This table holds 9 nitrogen-doped crystals that contain oxygen. For each one it gives the gap between filled and empty levels and maximum atomic spin moment, as calculated with WC in SIESTA. The crystal structures were relaxed beforehand with PBEsol.

| crystal | crystal structure | defect | gap between filled and empty levels (eV) | max. spin moment of an atom (μB) |
|---|---|---|---|---|
| TiO2 | Pnma | N-doped, cell of 24 atoms | 0.44 | 0.8 |
| HfO2 | P4_2/mnm | N-doped, cell of 24 atoms | 0.73 | 0.8 |
| SnSiO4 | C222_1 | N-doped, cell of 24 atoms | 1.12 | 0.8 |
| SiO2 | C2 | N-doped, cell of 36 atoms | 0.64 | 0.7 |
| Nb2O5 | C2/c | N-doped, cell of 28 atoms | 0.91 | 0.6 |
| ZrSO | P2_13 | N-doped, cell of 24 atoms | 0.12 | 0.6 |
| MgZnO2 | R-3m | N-doped, cell of 28 atoms | 0.00 | 0.5 |
| Bi2SO2 | I4/mmm | N-doped, cell of 25 atoms | 0.00 | 0.2 |
| ZnHgO2 | P3m1 | N-doped, cell of 36 atoms | 0.00 | 0.2 |

As a rule, the maximum atomic spin moment is larger where the gap between filled and empty levels is larger. The rule does not always hold. Among the departures from this tendency is N-doped Nb2O5. Its gap between filled and empty levels of 0.91 eV exceeds the 0.44 eV of N-doped TiO2, whereas its maximum atomic spin moment (0.6 μB) is smaller than the 0.8 μB found for N-doped TiO2.